## Band gap and surface energy of films that contain oxygen

So we have 15 films that contain oxygen. For each, the table shows the band gap and surface energy, calculated with PBE. The code was SIESTA 5.4.2.

| crystal | crystal structure | film | band gap (eV) | surface energy (J/m²) |
|---|---|---|---|---|
| VO2(010) | Pnma | 5.8 Å | 0.000 | 0.210 |
| Na2O(111) | antifluorite | 16.0 Å | 1.740 | 0.384 |
| Tl2CO(11-20) | P3m1 | 3.8 Å | 0.201 | 0.482 |
| SiO2(110) | C222_1 | 4.4 Å | 5.571 | 0.617 |
| CuO(101) | P4_2/mmc | 10.1 Å | 0.000 | 0.798 |
| ScInCdO4(11-20) | R3m | 7.0 Å | 1.433 | 1.012 |
| HfWO4(100) | Pmn2_1 | 9.1 Å | 0.000 | 1.057 |
| LaYO3(11-20) | P3m1 | 5.7 Å | 2.970 | 1.246 |
| SrHfO3(100) | I4/mcm | 8.7 Å | 3.682 | 1.292 |
| Ti4O5(100) | I4/m | 9.9 Å | 0.000 | 1.342 |
| LaAlO3(11-20) | R-3c | 10.8 Å | 3.758 | 1.378 |
| SiGeO4(001) | P2_1 | 21.4 Å | 2.539 | 1.413 |
| CoPdO2(11-20) | R-3m | 5.7 Å | 0.000 | 1.543 |
| HfSiO4(110) | F-43m | 8.7 Å | 0.909 | 1.569 |
| MgTa2O6(001) | P4_2/mnm | 13.9 Å | 2.741 | 2.032 |

Which crystal has the highest surface energy? That's MgTa2O6(001), at 2.032 J/m². The lowest belongs to VO2(010), at 0.210 J/m². Sort by the surface energy and look at the band gap. It jumps around. No clear relation.